**A table of density, shear modulus and elastic constant C44 for crystals that contain gold**

For this exercise we took 12 crystals that contain gold and calculated their density, shear modulus and elastic constant C44 with PET-MAD-S 1.6, using UPET 0.3.1. The results are in the table.

<table>
<tr><th>crystal</th><th>structure</th><th>density (g/cm³)</th><th>shear modulus (GPa)</th><th>C44 (GPa)</th></tr>
<tr><td>Au4BrN</td><td>I-4m2</td><td>12.80</td><td>8</td><td>4.1</td></tr>
<tr><td>Au2Pb</td><td>cubic Laves</td><td>15.24</td><td>12</td><td>15.7</td></tr>
<tr><td>ZrAuPb2</td><td>P4/nmm</td><td>12.32</td><td>18</td><td>17.4</td></tr>
<tr><td>AgAuSn2</td><td>P-3m1</td><td>9.70</td><td>21</td><td>22.4</td></tr>
<tr><td>In2CuAu</td><td>P-3m1</td><td>9.93</td><td>12</td><td>29.5</td></tr>
<tr><td>HfAuGe</td><td>I4/mmm</td><td>13.75</td><td>46</td><td>29.6</td></tr>
<tr><td>Au3PtIr2</td><td>P4mm</td><td>20.13</td><td>48</td><td>32.6</td></tr>
<tr><td>InCuAgAu</td><td>P3m1</td><td>11.45</td><td>20</td><td>35.2</td></tr>
<tr><td>ScGaAu</td><td>P6_3mc</td><td>9.34</td><td>40</td><td>46.3</td></tr>
<tr><td>Cu3Ag3Au2</td><td>P4mm</td><td>12.34</td><td>38</td><td>49.7</td></tr>
<tr><td>V4Au5</td><td>I4/mmm</td><td>13.90</td><td>25</td><td>70.6</td></tr>
<tr><td>Nb2CuAuSi4</td><td>P-4m2</td><td>7.82</td><td>81</td><td>83.8</td></tr>
</table>

The shear modulus was highest for Nb2CuAuSi4 at 81 GPa and lowest for Au4BrN at 8 GPa. Next we compared the elastic constant C44 with the shear modulus. Crystals with a higher elastic constant C44 mostly had a higher shear modulus as well, though not in every case. The trend did not hold for every pair. V4Au5 had the higher elastic constant C44 (70.6 GPa against 32.6 GPa), yet its shear modulus (25 GPa) was lower than that of Au3PtIr2 (48 GPa). InCuAgAu was also an exception: its elastic constant C44 was higher than that of HfAuGe (35.2 GPa against 29.6 GPa), yet its shear modulus was lower (20 GPa against 46 GPa).